## Results for crystals of four elements: band gaps

For 8 crystals of four elements, the band gaps were calculated with PBE using CP2K. The results are collected in the following table. The geometries were taken from an earlier relaxation carried out with r2SCAN. Unlike the other columns, the mean atomic mass is derived from the formula alone and was not calculated.

| crystal | structure | band gap (eV) | mean atomic mass (u) |
|---|---|---|---|
| YSc2Al3N6 | Amm2 | 0.878 | 28.65 |
| Sr2ZrTiO6 | Fm-3m | 2.401 | 41.03 |
| Y2HfGeO7 | Cm | 2.186 | 49.18 |
| ZrMo2CN2 | P3m1 | 0.000 | 53.86 |
| La2TiSnO6 | R-3 | 1.245 | 54.04 |
| Sr2NbPbO6 | P4mm | 0.000 | 57.13 |
| GaB5Sb3As3 | Cm | 0.000 | 59.48 |
| AlInSbP | P3m1 | 0.000 | 73.63 |

- As a rule, the crystals whose band gap is larger are those whose mean atomic mass is lower. The tendency is not without exceptions.
- Not every pair follows the trend, however. Y2HfGeO7 has a larger band gap than YSc2Al3N6, with 2.186 eV compared with 0.878 eV, but its mean atomic mass of 49.18 u is higher than the 28.65 u of YSc2Al3N6.
- Among the crystals in the table, 4 contain oxygen. Their mean band gap is 1.458 eV, while that of the rest is 0.220 eV.

Calculations of this kind do not establish whether all of these crystals can be synthesised, and some of them exist only on paper.